Listed here are 12 crystals of space group I4/m together with their lattice parameter a and formation energy, which were obtained from LDA calculations in GPAW 26.7.0.

\begin{tabular}{lrr}
\hline
crystal & a (Å) & formation energy (eV/atom) \\
\hline
Sr2HfTiO6 & 5.5482 & -3.6201 \\
Sr2TiSnO6 & 5.5210 & -3.0694 \\
Ca2TiSnO6 & 5.3914 & -3.0354 \\
Sr2ZnWO6 & 5.4811 & -2.8372 \\
Ca2ZnWO6 & 5.3638 & -2.7993 \\
HfTiPb2O6 & 5.5862 & -2.7131 \\
TiAlBi2O6 & 5.3247 & -2.3701 \\
TiSnPb2O6 & 5.5548 & -2.1602 \\
Li2LuCl5 & 8.0730 & -2.1509 \\
ScAu4 & 6.4982 & -0.6249 \\
ScAg4 & 6.4389 & -0.2646 \\
Mg4Sc & 6.8294 & 0.0266 \\
\hline
\end{tabular}

Crystals with a higher formation energy tend to have a larger lattice parameter a as well. Compared with Sr2HfTiO6, TiAlBi2O6 has a higher formation energy (-2.3701 eV/atom vs. -3.6201 eV/atom) and still a smaller lattice parameter a (5.3247 Å vs. 5.5482 Å), contrary to the trend.